For 6 crystals of three elements, the table gives the density, volume per atom and minimum direct gap. These are calculated values, obtained with vdW-DF-cx+U in VASP 6.6.1.

\begin{tabular}{lrrrr}
\hline
crystal & structure & density (g/cm³) & volume per atom (Å³) & minimum direct gap (eV) \\
\hline
ZnCdO2 & R3m & 6.53 & 13.34 & 0.2 \\
ZnCdTe2 & R3m & 5.78 & 31.10 & 0.8 \\
MgCO3 & R-3c & 3.00 & 9.35 & 5.6 \\
KLuTe2 & R-3m & 5.81 & 33.52 & 2.2 \\
MgZnO2 & Cmmm & 4.16 & 12.13 & 2.4 \\
CaCO3 & R-3c & 2.71 & 12.28 & 5.1 \\
\hline
\end{tabular}

- As a rough rule in this set, the higher the density, the smaller the minimum direct gap, with some pairs breaking the pattern.
- MgCO3 runs against this trend. Its density is higher than that of CaCO3 (3.00 g/cm³ against 2.71 g/cm³), yet its minimum direct gap is larger (5.6 eV against 5.1 eV).
- Of all entries, MgCO3 has the largest minimum direct gap (5.6 eV) and ZnCdO2 has the smallest minimum direct gap (0.2 eV).
- The 3 crystals that contain zinc have a mean minimum direct gap of 1.1 eV. The others average 4.3 eV.